**Results for point defects in crystals that contain germanium: change in volume per atom, maximum atomic spin moment and distance to the site's neighbours**

For 7 point defects in crystals that contain germanium I calculated the change in volume per atom, maximum atomic spin moment and distance to the site's neighbours with PBEsol, using the unnamed code, and the following table sets out the results.

| crystal | crystal structure | defect | change in volume (%) | max. spin moment of an atom (μB) | mean distance to neighbours (Å) |
|---|---|---|---|---|---|
| MnPdGe | P-62m | Co-doped, cell of 27 atoms | -0.35 | 3.4 | 2.756 |
| LaMn2Ge2 | I4/mmm | As-doped, cell of 25 atoms | -0.27 | 2.0 | 2.387 |
| GeNi2O4 | spinel | Br-doped, cell of 28 atoms | 5.39 | 1.5 | 2.348 |
| GeO2 | P4_2/mnm | N-doped, cell of 24 atoms | 0.91 | 0.6 | 1.917 |
| Al2Ga2GeO8 | C2/m | N-doped, cell of 26 atoms | 0.91 | 0.6 | 1.919 |
| SiGeO4 | C222_1 | Sb-doped, cell of 24 atoms | 7.28 | 0.2 | 1.983 |
| Ge | diamond | Re-doped, cell of 32 atoms | -0.19 | 0.2 | 2.390 |

At one end of the range in distance to the site's neighbours stands Co-doped MnPdGe with 2.756 Å, at the other N-doped GeO2 with 1.917 Å. On the whole, crystals with a larger distance to the site's neighbours have a smaller change in volume per atom, though the rule is not strict. Compare Sb-doped SiGeO4 and N-doped GeO2. The distance to the site's neighbours is 1.983 Å for Sb-doped SiGeO4 and 1.917 Å for N-doped GeO2, the change in volume per atom 7.28 % and 0.91 %. Here the crystal with the larger distance to the site's neighbours has the larger change in volume per atom, contrary to the trend. The mean distance to the site's neighbours is 2.042 Å for the 4 crystals that contain oxygen and 2.511 Å for all others.